Calculations with r2SCAN in VASP gave the density of states near the Fermi level and formation energy of 16 crystals of space group P4/nmm. The table shows the results. The mean atomic mass comes from the chemical formula, not from the calculations.

| crystal | DOS within 0.2 eV of the Fermi level (states/eV per atom) | mean atomic mass (u) | formation energy (eV/atom) |
|---|---|---|---|
| Gd2BiN | 0.067 | 134.4 | −1.4499 |
| CdCoO2 | 0.410 | 50.8 | −1.0485 |
| YPt2Ge2 | 0.492 | 124.9 | −0.9512 |
| Sc2Sb | 0.846 | 70.6 | −0.9005 |
| BaIrGe | 0.625 | 134.1 | −0.6898 |
| ZrCoBC | 0.293 | 43.2 | −0.6787 |
| Zn2SeS | 0.156 | 60.4 | −0.5854 |
| LiCoAs | 0.663 | 46.9 | −0.5024 |
| HgHF | 0.161 | 73.5 | −0.4030 |
| CaCu2Sn2 | 0.382 | 80.9 | −0.3084 |
| PdIrGe | 0.621 | 123.8 | −0.2643 |
| PdMoGe | 0.606 | 91.7 | −0.0791 |
| WSiAs | 0.482 | 95.6 | −0.0510 |
| NbW | 0.643 | 138.4 | −0.0316 |
| Cu2Ag3 | 0.268 | 90.1 | 0.0368 |
| Be2CdGe2 | 0.206 | 55.1 | 0.2969 |

In this set, the mean atomic mass does not follow the formation energy in any clear way. BaIrGe and ZrCoBC have nearly the same formation energy, −0.6898 eV/atom and −0.6787 eV/atom. Their mean atomic mass differs clearly: 134.1 u against 43.2 u.